The values in the following table are the work function and surface energy of 7 films with (001) faces. I obtained them from PBE+D3 calculations carried out in CP2K.

| crystal | crystal structure | film | work function (eV) | surface energy (J/m²) |
|---|---|---|---|---|
| LaB12(001) | Fm-3m | 11.4 Å | 4.875 | 3.619 |
| GeO2(001) | I4_1/amd | 6.8 Å | 6.835 | 1.950 |
| LiAg2(001) | P2/m | 20.2 Å | 3.431 | 1.272 |
| LaSi(001) | Pnma | 5.9 Å | 2.872 | 1.235 |
| CuAuSn2(001) | Pnnm | 8.6 Å | 4.470 | 1.022 |
| Ge5Pb(001) | C2/m | 9.8 Å | 4.166 | 0.943 |
| Sr2CuO3(001) | Immm | 12.7 Å | 2.052 | 0.833 |

No crystal here exceeds the surface energy of LaB12(001), which is 3.619 J/m², and none falls below that of Sr2CuO3(001), which is 0.833 J/m². On the whole, the surface energy is higher where the work function is larger. CuAuSn2(001) has a larger work function than LiAg2(001) (4.470 eV against 3.431 eV), yet its surface energy is lower: 1.022 J/m² against 1.272 J/m².